Calculated band gaps of crystals that contain lead

Here we look at 8 crystals that contain lead. Their band gaps, as listed below, are results of calculations with WC, performed in Quantum ESPRESSO. These calculations start from crystal structures that had been relaxed with PBE. Only the mean atomic mass is not a calculated quantity here, as it follows from the formula.

\begin{tabular}{lrr}
\hline
crystal & mean atomic mass (u) & band gap (eV) \\
\hline
MgPb2S3 (P-3m1) & 89.1 & 0.198 \\
HfGePb2N4 (Cm) & 90.2 & 1.773 \\
Li8PbO6 (R-3) & 23.9 & 2.252 \\
CrPb (NiAs type) & 129.6 & 0.000 \\
SrTi2PbO6 (Fm-3m) & 48.7 & 1.896 \\
CaTiBePb2 (P4/nmm) & 102.3 & 0.000 \\
Si3Ge2PbC2 (Cmm2) & 57.6 & 0.000 \\
TiSnPb2O6 (Pmm2) & 67.7 & 1.821 \\
\hline
\end{tabular}

Although MgPb2S3 and HfGePb2N4 have almost equal mean atomic mass, 89.1 u and 90.2 u, their values of band gap are clearly different, 0.198 eV and 1.773 eV. When we compare mean atomic mass and band gap, we find that they tend to move in opposite directions: a higher mean atomic mass mostly goes with a smaller band gap. Not every crystal fits this picture. For HfGePb2N4 the mean atomic mass is 90.2 u, which is higher than the 57.6 u of Si3Ge2PbC2, but for Si3Ge2PbC2 the band gap is 0.000 eV, and that of HfGePb2N4, 1.773 eV, is larger. It is useful to divide the table into two groups. For the 3 crystals that contain oxygen, the mean band gap is 1.990 eV. For the other crystals it is 0.394 eV.